### Density, minimum direct gap and mean nearest-neighbour distance of crystals of space group P3m1

The table below holds calculated values of density, minimum direct gap and mean nearest-neighbour distance for 16 crystals of space group P3m1. All of them come from PBE runs in VASP.

```
crystal      density (g/cm³)  minimum direct gap (eV)  mean nearest-neighbour distance (Å)
MgZn7S8                 3.73                     2.19                               2.3631
Cs3BiSbI9               4.41                     1.82                               3.2944
Ti3Pt3SiGe2             9.45                     1.32                               2.5605
YGaBN3                  4.91                     1.30                               1.8206
Y3GaN4                  4.90                     1.27                               2.1618
BePb2SeS2               5.70                     1.23                               2.5019
Pb4Te3Se                6.33                     1.02                               3.1171
Y5GaN6                  5.03                     0.88                               2.2716
YInN2                   5.61                     0.81                               2.2114
CaGaSnH                 4.60                     0.71                               2.1676
NaAsTeSe                3.66                     0.70                               2.6844
SiGe2                   4.26                     0.56                               2.4319
Cd3Se2S                 5.11                     0.55                               2.6252
Sc3In3B2N8              4.84                     0.40                               1.9236
MgZn2Hg3S6              5.48                     0.36                               2.4533
Zn8Te3Se4S              5.13                     0.32                               2.5060
```

Knowing the mean nearest-neighbour distance tells us little about the density here.